## Minimum direct gap and effective hole mass for crystals that contain phosphorus

Calculated values of minimum direct gap and effective hole mass follow for 10 crystals that contain phosphorus. Method: rSCAN. Program: GPAW. Before these calculations, each structure was relaxed using PBE. The mean atomic mass comes from the formula, not from the calculations.

| crystal | structure | minimum direct gap (eV) | mean atomic mass (u) | hole mass (mₑ) |
|---|---|---|---|---|
| Al4AsP3 | P-43m | 1.6 | 34 | 0.328 |
| AlGaInP3 | Imm2 | 1.8 | 51 | 0.253 |
| Al4GaAs2P3 | Imm2 | 1.8 | 42 | 0.399 |
| AlGaSbP | Pmm2 | 0.7 | 62 | 0.180 |
| Li3PO4 | Pmn2_1 | 6.6 | 14 | 3.216 |
| Ca2PbP2 | P-4m2 | 0.8 | 70 | 0.400 |
| Al5GaP6 | Cm | 2.4 | 33 | 0.424 |
| Al5BP6 | Cm | 1.5 | 28 | 0.419 |
| Al2Ga2AsP3 | Fmm2 | 1.9 | 45 | 0.266 |
| AlIn2As2P | Cm | 0.9 | 73 | 0.147 |

Crystals with a higher mean atomic mass mostly have a smaller effective hole mass. Not every pair follows the tendency. Ca2PbP2 has a higher mean atomic mass than Al2Ga2AsP3 (70 u and 45 u), but its effective hole mass is larger (0.400 mₑ and 0.266 mₑ). Of the crystals listed, Li3PO4 has the largest effective hole mass (3.216 mₑ). The smallest belongs to AlIn2As2P (0.147 mₑ).